### Crystals of space group Cm and their band gaps

Below you'll find 16 crystals of space group Cm with their band gaps. These are calculated values. The method was HSE06, run in VASP. I took structures that had already been relaxed with rev-vdW-DF2. The mean atomic mass was not calculated. It is read off from the formula of each crystal.

| crystal | mean atomic mass (u) | band gap (eV) |
|---|---|---|
| Sn8Se3S5 | 84.18 | 1.17 |
| Sn4Sb3AsTe8S2 | 111.11 | 0.31 |
| GeBiSbTe4 | 130.54 | 0.47 |
| SnPbO2 | 89.48 | 2.12 |
| GeSnO2 | 55.83 | 2.41 |
| PbTe3S | 124.41 | 0.00 |
| Ge4TeSeS2 | 70.15 | 1.20 |
| Pt2Se3S | 109.86 | 0.00 |
| Ge8Te3SeS4 | 73.19 | 0.90 |
| Sn8Se5S3 | 90.04 | 1.13 |
| Ge8TeSe3S4 | 67.11 | 1.12 |
| GaInSe2 | 85.62 | 1.14 |
| GaAgTeSe | 96.04 | 0.00 |
| GaTlTeSe | 120.17 | 0.52 |
| Sn4SbAs3Te8S2 | 105.90 | 0.36 |
| Sn4AsClF4 | 66.12 | 1.01 |

Crystals with a higher mean atomic mass mostly have a smaller band gap. It is a tendency, not a strict rule. Against this, SnPbO2 has a higher mean atomic mass than Sn4AsClF4 (89.48 u against 66.12 u). Its band gap, 2.12 eV, is larger than that of Sn4AsClF4, 1.01 eV. A further case is GeBiSbTe4 next to Pt2Se3S. The mean atomic mass is 130.54 u for GeBiSbTe4 and 109.86 u for Pt2Se3S, which makes it higher for GeBiSbTe4. The band gap of GeBiSbTe4, at 0.47 eV, is still larger than that of Pt2Se3S, at 0.00 eV. 9 crystals in the table contain tellurium. Their mean band gap is 0.54 eV, against 1.28 eV for the others.